Table of mean nearest-neighbour distance, electron affinity, energy above the bulk and ionisation energy, sheets that contain sulfur

Below are 11 sheets that contain sulfur. For each, mean nearest-neighbour distance, electron affinity, energy above the bulk and ionisation energy were calculated with LDA, using CP2K.

```
crystal             form  mean nearest-neighbour distance (Å)  electron affinity (eV)  energy above the bulk (J/m²)  ionisation energy (eV)
Bi2Sb2Te5S  single layer                               2.9600                    4.60                          0.27                     5.2
ZrSeS           2 layers                               2.5694                    5.51                          0.27                     5.9
Zr3Se2S4        2 layers                               2.5472                    5.57                          0.26                     6.1
ZrSnS4      single layer                               2.5268                    6.58                          0.26                     6.6
InS         single layer                               2.5003                    4.66                          0.18                     6.6
TiSn4S10        2 layers                               2.4957                    6.07                          0.26                     6.6
GeSnSe2S2       2 layers                               2.4955                    5.73                          0.19                     5.9
LaBiS2O     single layer                               2.4942                    4.63                          0.53                     5.4
MoS2            4 layers                               2.3856                    4.44                          0.38                     5.3
Ti2SeS3     single layer                               2.3824                    6.02                          0.31                     6.3
ScAgP2S6        2 layers                               2.1444                    4.32                          0.22                     6.1
```

The electron affinity varies without clear relation to the mean nearest-neighbour distance.